Crystals of space group Amm2 that contain oxygen: maximum atomic spin moment and formation energy

Below are the maximum atomic spin moment and formation energy of 12 crystals of space group Amm2 that contain oxygen. They were calculated with VASP 6.6.1, using PBEsol.

```
crystal,max. spin moment of an atom (μB),formation energy (eV/atom)
TiMnFeO5,3.8,-2.067
SrCaRu2O6,0.0,-1.898
Cu2SeSO8,0.6,-0.868
KZr2FeO6,3.9,-2.460
ZnCuSn4O10,0.6,-1.492
RuPbSO3,0.7,-0.701
TiAu2CO,0.1,0.285
GdY3Cu2O8,6.8,-2.793
LiHf2FeO6,3.9,-2.498
KHf2FeO6,3.9,-2.544
InFeH2O4,3.7,-1.295
NaHf2FeO6,3.9,-2.505
```

At 6.8 μB, GdY3Cu2O8 showed the largest maximum atomic spin moment of the table. SrCaRu2O6 showed the smallest maximum atomic spin moment, at 0.0 μB. Formation energy and maximum atomic spin moment tended to move in opposite directions: where the formation energy was higher, the maximum atomic spin moment was mostly smaller.

RuPbSO3 and SrCaRu2O6 did not follow this tendency. RuPbSO3 had the higher formation energy of the two (-0.701 eV/atom against -1.898 eV/atom), but its maximum atomic spin moment of 0.7 μB was larger than the 0.0 μB of SrCaRu2O6. The 6 crystals that contain iron had a mean maximum atomic spin moment of 3.9 μB, the others one of 1.5 μB.